Computed distance to the site's neighbours, change in volume per atom and gap between filled and empty levels of selected point defects in crystals that contain tin

Using HSE06 in the unnamed code, I worked out the distance to the site's neighbours, change in volume per atom and gap between filled and empty levels for 8 point defects in crystals that contain tin, and these calculated values make up the table below.

| crystal | crystal structure | defect | mean distance to neighbours (Å) | change in volume (%) | gap between filled and empty levels (eV) |
|---|---|---|---|---|---|
| CaSnO3 | R-3 | S-doped, cell of 40 atoms | 2.51 | 2.832 | 4.10 |
| Ba2SnO4 | I4/mmm | Se-doped, cell of 35 atoms | 2.50 | 5.847 | 3.65 |
| SrSnO3 | Imma | 2.78% S | 2.36 | 2.147 | 3.00 |
| SnPb3Se4 | Pmn2_1 | Ge-doped, cell of 32 atoms | 3.01 | −0.616 | 0.24 |
| ZnSnP2 | I-42d | 10% In | 2.55 | 1.716 | 0.00 |
| Cu2ZnSnSe4 | I-42m | Ga-doped, cell of 40 atoms | 2.44 | 2.145 | 0.00 |
| Sn2Pb4Te5Se | P3m1 | Au-doped, cell of 36 atoms | 3.12 | −0.872 | 0.00 |
| Sn2PbTeSe2 | P2_1 | Au-doped, cell of 24 atoms | 3.13 | −0.855 | 0.00 |

Broadly speaking, the gap between filled and empty levels and the change in volume per atom rise together, though there are some exceptions. One exception concerns Ge-doped SnPb3Se4 and Ga-doped Cu2ZnSnSe4. The gap between filled and empty levels is larger for Ge-doped SnPb3Se4 (0.24 eV) than for Ga-doped Cu2ZnSnSe4 (0.00 eV), while the change in volume per atom of Ge-doped SnPb3Se4, at −0.616 %, is smaller than that of Ga-doped Cu2ZnSnSe4, at 2.145 %.